# Calculated density and mean nearest-neighbour distance for crystals of space group P4/mmm

The following table holds calculated values of the density and mean nearest-neighbour distance for 17 crystals of space group P4/mmm. The calculations were done with SevenNet-0 in SevenNet. The mean atomic mass is listed for reference. It follows from the formula and is not a result of the calculations.

| crystal | mean atomic mass (u) | density (g/cm³) | mean nearest-neighbour distance (Å) |
|---|---|---|---|
| Sr3MgO4 | 44 | 4.6 | 2.322 |
| Ba2SO | 81 | 4.8 | 3.034 |
| Mg2ZnCdSe4 | 68 | 5.2 | 2.779 |
| Ba2CaTi3O9 | 40 | 5.3 | 2.139 |
| Sr2MgTeO6 | 42 | 5.3 | 2.087 |
| SmTi2AlN | 57 | 5.5 | 2.358 |
| Sr2ZrRuO6 | 46 | 5.6 | 2.185 |
| Ba2ScNbO6 | 51 | 5.8 | 2.202 |
| Ca2LuTaO6 | 53 | 6.3 | 2.155 |
| Sr2HfNbO6 | 54 | 6.5 | 2.221 |
| LuYTi2O6 | 46 | 6.5 | 2.100 |
| Ba2TiPbO6 | 63 | 7.0 | 2.210 |
| Pb2TeSe | 155 | 7.8 | 3.203 |
| TiSnPb2O6 | 68 | 8.4 | 2.162 |
| Al2CuIr | 77 | 9.4 | 2.615 |
| HfTaPb2O6 | 87 | 10.3 | 2.217 |
| FePd6Sb | 102 | 10.8 | 2.756 |

Where the mean nearest-neighbour distance is larger, the mean atomic mass is mostly higher too. An exception is seen with Sr3MgO4 and TiSnPb2O6: Sr3MgO4 has the larger mean nearest-neighbour distance (2.322 Å against 2.162 Å), yet its mean atomic mass (44 u) is lower than that of TiSnPb2O6 (68 u).